We start from 9 crystals that contain magnesium. For each of them the table gives the mean nearest-neighbour distance, density and maximum atomic spin moment, calculated at the PBEsol level with VASP.

| crystal | structure | mean nearest-neighbour distance (Å) | density (g/cm³) | max. spin moment of an atom (μB) |
|---|---|---|---|---|
| MgGa6Co6 | P6/mmm | 2.463 | 7.934 | 0.6 |
| MgMn6Ge6 | P6/mmm | 2.505 | 7.407 | 2.0 |
| MgNi3O4 | Pm-3m | 2.067 | 6.212 | 1.3 |
| MgMnTe2 | P-3m1 | 2.889 | 5.649 | 4.2 |
| MgCdCo2O4 | R3m | 1.961 | 5.375 | 2.5 |
| MgCu3O4 | P3m1 | 1.932 | 5.115 | 0.1 |
| MgNi2O4 | I4_1/a | 1.886 | 4.962 | 0.7 |
| Mg3Co5O8 | P3m1 | 1.939 | 4.517 | 2.5 |
| Mg4VN4 | P-43m | 2.044 | 3.111 | 1.0 |

The mean nearest-neighbour distance ranges from 1.886 Å for MgNi2O4 to 2.889 Å for MgMnTe2. Compare the mean nearest-neighbour distance with the density: where one is larger, the other is usually higher too. Mg4VN4 and MgCu3O4 go against this. The mean nearest-neighbour distance is larger for Mg4VN4 (2.044 Å) than for MgCu3O4 (1.932 Å), whereas the density of Mg4VN4, 3.111 g/cm³, is lower than that of MgCu3O4, 5.115 g/cm³. Compare also MgMnTe2 with MgGa6Co6. With 2.889 Å against 2.463 Å, MgMnTe2 has the larger mean nearest-neighbour distance, while its density is lower: 5.649 g/cm³ for MgMnTe2 and 7.934 g/cm³ for MgGa6Co6. Although MgNi3O4 and Mg4VN4 agree closely in mean nearest-neighbour distance (2.067 Å and 2.044 Å), the density of MgNi3O4 is 6.212 g/cm³ and that of Mg4VN4 is 3.111 g/cm³.